We calculated the distance to the site's neighbours and change in volume per atom of 13 titanium-doped crystals with rigid-ion Morse, using LAMMPS 22 Jul 2025, and collect the values below.

| crystal | crystal structure | defect | mean distance to neighbours (Å) | change in volume (%) |
|---|---|---|---|---|
| Ba3SiO5 | I4/mcm | Ti-doped, cell of 36 atoms | 1.7432 | 1.6 |
| ZrSiO4 | I-4m2 | Ti-doped, −3.6% biaxial strain in the (001) plane, cell of 30 atoms | 1.7499 | -0.9 |
| ZrGeO4 | I4_1/a | Ti-doped, cell of 24 atoms | 1.8006 | 1.0 |
| SiGeO4 | Cmmm | Ti-doped, −2.25% biaxial strain in the (001) plane, cell of 24 atoms | 1.9095 | 0.9 |
| GeO2 | P4_2/mnm | Ti-doped, cell of 24 atoms | 1.9416 | 1.4 |
| Mg2SiSnO6 | R3 | Ti-doped, cell of 40 atoms | 1.9529 | -0.9 |
| Mg2ZrO4 | Imma | Ti-doped, cell of 28 atoms | 1.9667 | -2.1 |
| GeSn3O8 | P2 | Ti-doped, cell of 24 atoms | 1.9697 | -1.7 |
| SnO2 | Cmmm | Ti-doped, −2.4% biaxial strain in the (110) plane, cell of 24 atoms | 1.9900 | -0.9 |
| ZrO2 | I4_1/amd | Ti-doped, cell of 30 atoms | 1.9954 | -2.0 |
| ZrSn3O8 | Immm | Ti-doped, cell of 24 atoms | 1.9980 | -1.6 |
| BaSnO3 | cubic perovskite | Ti-doped, cell of 40 atoms | 2.0029 | -1.1 |
| Ba2ZrSnO6 | Fm-3m | Ti-doped, cell of 40 atoms | 2.0072 | -1.1 |

The table shows a tendency for the change in volume per atom to drop as the distance to the site's neighbours rises. Ti-doped BaSnO3 and Ti-doped Mg2ZrO4 go against this tendency. Ti-doped BaSnO3 has the larger distance to the site's neighbours (2.0029 Å against 1.9667 Å), yet its change in volume per atom, -1.1 %, is larger than that of Ti-doped Mg2ZrO4, -2.1 %. For Ti-doped Ba3SiO5 the distance to the site's neighbours is 1.7432 Å and the change in volume per atom 1.6 %. For Ti-doped ZrSiO4 the values are 1.7499 Å and -0.9 %, close in the first and clearly different in the second. Among the 4 crystals that contain germanium, the change in volume per atom averages 0.4 %. Outside this group the average is -1.0 %. At the top of the change in volume per atom range stands Ti-doped Ba3SiO5 with 1.6 %. At the bottom stands Ti-doped Mg2ZrO4 with -2.1 %.